Formation energy and mean nearest-neighbour distance across crystals of three elements

For 8 crystals of three elements the formation energy and mean nearest-neighbour distance were computed with r2SCAN, using VASP 6.6.1, and the results are listed below. The mean atomic mass in the table is not a calculated result. It follows directly from the formula.

\begin{tabular}{lrrrr}
\hline
crystal & structure & mean atomic mass (u) & formation energy (eV/atom) & mean nearest-neighbour distance (Å) \\
\hline
TaInO4 & P2/c & 60 & -2.66 & 1.97 \\
TaNb5N6 & P3m1 & 61 & -0.95 & 1.97 \\
Cd3SeO2 & P-3m1 & 75 & -0.92 & 2.48 \\
TaNiB2 & Pnma & 65 & -0.66 & 2.01 \\
AlInTe2 & I4/mcm & 99 & -0.47 & 2.83 \\
Al3InSb4 & P-43m & 85 & -0.25 & 2.70 \\
In2TeSe & P4/mmm & 109 & -0.16 & 3.20 \\
Hg2TeS & P4/mmm & 140 & 0.01 & 2.92 \\
\hline
\end{tabular}

Crystals with a larger mean nearest-neighbour distance tend to have a higher mean atomic mass as well, though this is a tendency rather than a strict rule. An example that does not fit is In2TeSe against Hg2TeS: 3.20 Å against 2.92 Å in mean nearest-neighbour distance, but 109 u against 140 u in mean atomic mass, so the mean atomic mass of In2TeSe is lower.